Calculated values of change in volume per atom and distance to the site's neighbours for point defects in crystals that contain silicon

Here I collect 9 point defects in crystals that contain silicon and give their change in volume per atom and distance to the site's neighbours, each calculated with SevenNet-0 using SevenNet.

\begin{tabular}{lrrrr}
\hline
crystal & crystal structure & defect & change in volume (\%) & mean distance to neighbours (Å) \\
\hline
SiGeO4 & I-4 & Ga-doped, cell of 30 atoms & 3.3 & 1.84 \\
Ru2Si3 & P-4c2 & 12.5\% Co & -1.3 & 2.31 \\
TiSiC2 & P6\_3mc & Nb-doped, cell of 32 atoms & 0.5 & 2.06 \\
Si & Ia-3 & 3.12\% As & 0.9 & 2.45 \\
CdSiP2 & I-42d & 10\% Zn & -1.1 & 2.44 \\
SiC & P6\_3mc & P-doped, cell of 48 atoms & -0.1 & 1.87 \\
Si9Ge & R3m & P-doped, cell of 40 atoms & -0.2 & 2.41 \\
SiGe & P-6m2 & Ga-doped, cell of 32 atoms & 0.7 & 2.44 \\
Si5GeN8 & R-3m & Sn-doped, cell of 28 atoms & 4.9 & 2.09 \\
\hline
\end{tabular}

The largest distance to the site's neighbours in the table belongs to Si with 3.12% As, at 2.45 Å, and the smallest to Ga-doped SiGeO4, at 1.84 Å. As far as this table goes, the distance to the site's neighbours does not follow the change in volume per atom in any recognisable way.